Point defects in crystals that contain zinc: maximum gap near the Fermi level and maximum atomic spin moment

Below are the maximum gap near the Fermi level and maximum atomic spin moment for 13 point defects in crystals that contain zinc. I computed every value with HSE06 in VASP. Geometries: relaxed earlier with PBEsol, then kept fixed for these calculations.

```
crystal	crystal structure	defect	max. gap near the Fermi level (eV)	max. spin moment of an atom (μB)
MgZn2O3	P3m1	25% Fe	1.45	3.785
ZnCr2O4	spinel	F-doped, cell of 28 atoms	2.91	3.166
ZnNi3O4	R-3m	Zn vacancy, cell of 31 atoms	3.32	1.680
La2TiZnO6	R-3	Hf-doped, cell of 30 atoms	3.25	0.760
ZnS	P6_3mc	12.5% N	0.43	0.586
Cs4ZnCl6	Im-3m	S-doped, cell of 33 atoms	2.51	0.515
ZnSe2	Pa-3	Cl-doped, cell of 24 atoms	1.20	0.474
Mg2ZnCdO4	P3m1	Zn vacancy, cell of 31 atoms	1.53	0.456
ZnSiO3	Ibam	25% In	3.40	0.367
MgZnS2	P-4m2	Zn vacancy, +1.5% biaxial strain in the (001) plane, cell of 31 atoms	3.16	0.257
ZnSe	wurtzite	5.56% As	1.97	0.188
ZnGeO3	R3c	Zn-on-Ge antisite, cell of 40 atoms	3.19	0.186
ZnCdHgSe3	Imm2	Hg vacancy, cell of 29 atoms	0.98	0.144
```

The maximum atomic spin moment runs from 0.144 μB for the Hg vacancy in ZnCdHgSe3 up to 3.785 μB for MgZn2O3 with 25% Fe. I checked whether the maximum atomic spin moment tracks the maximum gap near the Fermi level, and in this set it does not in any clear way. Averaged over the 7 crystals that contain oxygen, the maximum atomic spin moment is 1.486 μB. For the rest it is 0.361 μB.